### Results for crystals that contain molybdenum, minimum optical phonon frequency, formation energy, maximum zone-centre phonon frequency without LO shift and volume per atom

Below are the minimum optical phonon frequency, formation energy, maximum zone-centre phonon frequency without LO shift and volume per atom for 11 crystals that contain molybdenum, calculated with PET-OMat-S as implemented in UPET 0.3.1.

```
crystal     structure  min. optical phonon at Γ (cm⁻¹)  formation energy (eV/atom)  max. phonon at Γ, no LO shift (cm⁻¹)  volume per atom (Å³)
MoPb2          P6_222                               34                       0.744                                   146                22.543
CuPtMo2          P4mm                              -45                       0.020                                   242                14.900
MoSi3C4          P3m1                              101                       0.016                                   840                11.053
CrMoCN           P3m1                              170                      -0.243                                   632                 9.378
RhIrWMo          Pmmm                              104                      -0.246                                   199                14.951
Mo2AsP         Pmc2_1                              131                      -0.391                                   374                15.563
HfTi2MoSi4       Pmm2                               38                      -0.401                                   387                15.559
Nb2VMoSi8      P4/mmm                              104                      -0.429                                   389                14.035
HfMoS5           I4mm                              -75                      -0.453                                   490                34.910
CrMoN2           Pmm2                              161                      -0.467                                   612                 9.173
Nb7MoN8          P2/m                             -212                      -0.821                                   564                10.980
```

As a rough rule in this table, the maximum zone-centre phonon frequency without LO shift is lower for crystals whose volume per atom is larger, although not every pair follows it. One pair that goes against the trend is HfMoS5 and CuPtMo2. The volume per atom is 34.910 Å³ for HfMoS5 and 14.900 Å³ for CuPtMo2, while the maximum zone-centre phonon frequency without LO shift is 490 cm⁻¹ and 242 cm⁻¹, so the maximum zone-centre phonon frequency without LO shift of HfMoS5 is higher despite its larger volume per atom. Likewise, the volume per atom of MoSi3C4 is larger than that of CrMoN2 (11.053 Å³ compared with 9.173 Å³), although its maximum zone-centre phonon frequency without LO shift (840 cm⁻¹) is higher than the 612 cm⁻¹ found for CrMoN2. Splitting the table, the 3 crystals that contain nitrogen come to a mean volume per atom of 9.844 Å³, and the others to 17.939 Å³. HfMoS5 has the largest volume per atom in the table at 34.910 Å³, while CrMoN2 has the smallest at 9.173 Å³. Keep in mind that a negative value in this phonon table is really an imaginary frequency. An imaginary frequency indicates that the structure is unstable in this form.